### Mean nearest-neighbour distance and band gap for single layers that contain silicon

The table below lists the mean nearest-neighbour distance and band gap of 8 single layers that contain silicon, calculated with r2SCAN in GPAW 26.7.0.

```json
[
  {"crystal": "Si5C3", "mean nearest-neighbour distance (Å)": 1.85, "band gap (eV)": 1.66},
  {"crystal": "BeSiCS", "mean nearest-neighbour distance (Å)": 1.89, "band gap (eV)": 0.69},
  {"crystal": "BeSiSeC", "mean nearest-neighbour distance (Å)": 1.94, "band gap (eV)": 1.06},
  {"crystal": "BeSiTeC", "mean nearest-neighbour distance (Å)": 2.02, "band gap (eV)": 0.42},
  {"crystal": "Si", "mean nearest-neighbour distance (Å)": 2.24, "band gap (eV)": 0.00},
  {"crystal": "ZnSiSe3", "mean nearest-neighbour distance (Å)": 2.44, "band gap (eV)": 0.00},
  {"crystal": "Sc4SiCl4O", "mean nearest-neighbour distance (Å)": 2.50, "band gap (eV)": 0.00},
  {"crystal": "HfSiTe", "mean nearest-neighbour distance (Å)": 2.77, "band gap (eV)": 0.00}
]
```

There is a general tendency for the mean nearest-neighbour distance to be smaller in crystals whose band gap is larger, with some departures. One departure from the trend: BeSiSeC has a larger band gap than BeSiCS (1.06 eV versus 0.69 eV), while its mean nearest-neighbour distance is larger (1.94 Å versus 1.89 Å). Averaged over the 4 crystals that contain carbon, the band gap is 0.96 eV. For the rest of the table the mean is 0.00 eV.